# Calculated shear modulus, elastic constant C11 and effective electron mass across crystals that contain selenium

The table below lists shear modulus, elastic constant C11 and effective electron mass for 10 crystals that contain selenium, all calculated with PBE in the unnamed code.

\begin{tabular}{lrrrr}
\hline
crystal & structure & shear modulus (GPa) & C11 (GPa) & electron mass (mₑ) \\
\hline
Zn3Te2Se & P3m1 & 23.50 & 82.4 & 0.08 \\
Zn6TeSe4S & P3m1 & 26.23 & 91.6 & 0.09 \\
MgZn2Se3 & P3m1 & 22.11 & 87.2 & 0.12 \\
SnPb2Te2Se & P-3m1 & 25.98 & 74.7 & 0.13 \\
MgCd2Se2S & I-4m2 & 16.10 & 74.6 & 0.13 \\
BeCd2Se2S & I-4m2 & 22.79 & 88.5 & 0.14 \\
Be3Cd3Se5S & P3m1 & 22.79 & 79.2 & 0.15 \\
CdPbSe2 & R-3m & 21.33 & 80.3 & 0.18 \\
Mg6TeSe5 & P3m1 & 14.95 & 64.4 & 0.19 \\
MgPb2Te2Se & P-3m1 & 23.05 & 71.5 & 0.24 \\
\hline
\end{tabular}

Looking at the effective electron mass, MgPb2Te2Se sits at the top with 0.24 mₑ, while Zn3Te2Se is at the bottom with 0.08 mₑ. The elastic constant C11 and the effective electron mass tend to move in opposite directions: where the elastic constant C11 is higher, the effective electron mass is mostly smaller. Look at CdPbSe2 and MgCd2Se2S to see that the rule is not strict: CdPbSe2 has a higher elastic constant C11 (80.3 GPa against 74.6 GPa), but a larger effective electron mass (0.18 mₑ against 0.13 mₑ). Taking the 3 crystals that contain zinc on their own gives a mean effective electron mass of 0.10 mₑ, against 0.17 mₑ for the others.